## Crystals of space group Pm that contain germanium, mean nearest-neighbour distance and lattice parameter c from calculation

For 8 crystals of space group Pm that contain germanium, the mean nearest-neighbour distance and lattice parameter c given below were calculated with RPBE using SIESTA.

```
crystal      mean nearest-neighbour distance (Å)   c (Å)
Ni4Si3Ge                                   2.330  5.8068
Co2Ni2Si3Ge                                2.321  5.9686
Pt4Si3Ge                                   2.469  6.1150
ZrTaSiGe                                   2.635  6.8554
Mg3In3SiGe                                 2.848  6.8906
ZrTiSiGe                                   2.625  6.9473
ZrHfSiGe                                   2.674  7.0743
Mg3In3Ge2                                  2.938  7.3201
```

A larger lattice parameter c tends to go with a larger mean nearest-neighbour distance. Co2Ni2Si3Ge departs from this: its lattice parameter c is larger than that of Ni4Si3Ge (5.9686 Å against 5.8068 Å), yet its mean nearest-neighbour distance is smaller (2.321 Å against 2.330 Å). The largest lattice parameter c, 7.3201 Å, belongs to Mg3In3Ge2, the smallest, 5.8068 Å, to Ni4Si3Ge. The mean lattice parameter c is 6.9590 Å for the 3 crystals that contain zirconium and 6.4202 Å for the remainder.